Data: change in volume per atom and distance to the site's neighbours of point defects in crystals that contain carbon

9 point defects in crystals that contain carbon, change in volume per atom and distance to the site's neighbours. All values calculated with PET-MAD-S 1.6 in UPET 0.3.1.

```
crystal   crystal structure                      defect  change in volume (%)  mean distance to neighbours (Å)
HfTi2CN2               P3m1                       25% P                 8.550                            2.561
Zr3CN                   R3c                       25% S                 3.506                            2.486
Hf3Nb3C5                 Cm                       20% B                 1.648                            2.293
NbSi2C3                P3m1                       25% Y                 3.553                            2.273
Ta4NbC5                R-3m                     8.33% W                -0.552                            2.224
Si5GeC4               I-4m2                     12.5% P                 5.815                            2.214
Ti3NbC2                Imm2                    8.33% Ta                 0.313                            2.124
NbSiC2                 P3m1                     16.7% N                -1.750                            2.075
ThAl4C4                I4/m  Ge-doped, cell of 27 atoms                 0.262                            1.988
```

Change in volume per atom and distance to the site's neighbours tend to rise together: where change in volume per atom is larger, distance to the site's neighbours is mostly larger. Against the tendency: change in volume per atom 5.815 % for Si5GeC4 with 12.5% P and 1.648 % for Hf3Nb3C5 with 20% B, distance to the site's neighbours 2.214 Å and 2.293 Å. The distance to the site's neighbours of Si5GeC4 with 12.5% P is thus smaller despite its larger change in volume per atom. The largest change in volume per atom belongs to HfTi2CN2 with 25% P, at 8.550 %. The smallest belongs to NbSiC2 with 16.7% N, at -1.750 %.